The table below lists 16 point defects in crystals that contain germanium with their change in volume per atom and distance to the site's neighbours. All values were calculated with PBEsol in VASP.

<table>
<tr><th>crystal</th><th>crystal structure</th><th>defect</th><th>change in volume (%)</th><th>mean distance to neighbours (Å)</th></tr>
<tr><td>SiGe3O8</td><td>Cmmm</td><td>Bi-doped, cell of 24 atoms</td><td>7.7</td><td>2.1325</td></tr>
<tr><td>Ca3GeO</td><td>Pm-3m</td><td>Se-doped, cell of 40 atoms</td><td>5.8</td><td>2.5809</td></tr>
<tr><td>Si7Ge</td><td>R3m</td><td>Mg-doped, cell of 32 atoms</td><td>1.4</td><td>2.5588</td></tr>
<tr><td>Si3GeSn2</td><td>P3m1</td><td>12.5% Bi</td><td>1.3</td><td>2.7571</td></tr>
<tr><td>SiGe3</td><td>P-4m2</td><td>As-doped, cell of 32 atoms</td><td>1.2</td><td>2.5059</td></tr>
<tr><td>MnTl2GeTe4</td><td>I-42m</td><td>Sn-doped, cell of 32 atoms</td><td>0.9</td><td>2.7887</td></tr>
<tr><td>GeO2</td><td>P3_121</td><td>11.1% Ga</td><td>0.9</td><td>1.8326</td></tr>
<tr><td>Si3Ge5</td><td>P-43m</td><td>Al-doped, cell of 32 atoms</td><td>0.6</td><td>2.4572</td></tr>
<tr><td>MgGeN2</td><td>P3m1</td><td>11.1% Ga, +1.6% biaxial strain in the (0001) plane</td><td>0.2</td><td>1.8530</td></tr>
<tr><td>Si6GeSn</td><td>P-42m</td><td>In-doped, cell of 32 atoms</td><td>−0.1</td><td>2.5132</td></tr>
<tr><td>ZrGeTe</td><td>P4/nmm</td><td>12.5% Hf</td><td>−0.2</td><td>2.9238</td></tr>
<tr><td>Si3Ge2Sn</td><td>P3m1</td><td>O-doped, cell of 24 atoms</td><td>−0.3</td><td>2.5742</td></tr>
<tr><td>Ni4Si3Ge</td><td>R3</td><td>6.25% Fe</td><td>−0.7</td><td>2.5756</td></tr>
<tr><td>Si3Ge</td><td>R3m</td><td>P-doped, cell of 28 atoms</td><td>−1.4</td><td>2.3279</td></tr>
<tr><td>MgGeO3</td><td>Cm</td><td>Si-doped, cell of 30 atoms</td><td>−2.1</td><td>1.8542</td></tr>
<tr><td>SiGeSn</td><td>P-3m1</td><td>B-doped, cell of 24 atoms</td><td>−3.7</td><td>2.1791</td></tr>
</table>

There is no clear connection between the change in volume per atom and the distance to the site's neighbours of these crystals. Looking at the change in volume per atom column, the values range from −3.7 % for B-doped SiGeSn up to 7.7 % for Bi-doped SiGe3O8.